Calculations with r2SCAN in VASP supplied the minimum direct gap and mean nearest-neighbour distance for the 11 crystals of space group F-43m listed here.

```
crystal     minimum direct gap (eV)  mean nearest-neighbour distance (Å)
KBH4                          6.798                               1.4839
MgZnAl4O8                     5.287                               1.9173
SrCaHfSnO6                    4.678                               2.1984
ZnAl4CdO8                     3.925                               1.9357
BaSrHfTiO6                    2.906                               2.1635
MgSc2N2F2                     2.704                               2.0515
Al5CuS8                       1.838                               2.3027
LiHfTiBiO6                    1.789                               2.1134
NaHfTiBiO6                    1.769                               2.1178
RbKInAgCl6                    1.518                               2.7668
ReTeS                         0.759                               2.4967
```

Crystals with a larger minimum direct gap tend, on the whole, to have a smaller mean nearest-neighbour distance. The tendency does not hold everywhere. For SrCaHfSnO6, the minimum direct gap is 4.678 eV, above the 2.704 eV of MgSc2N2F2, but the mean nearest-neighbour distance of SrCaHfSnO6, 2.1984 Å, is larger than that of MgSc2N2F2, 2.0515 Å. Of all the entries, RbKInAgCl6 shows the largest mean nearest-neighbour distance and KBH4 the smallest: 2.7668 Å against 1.4839 Å.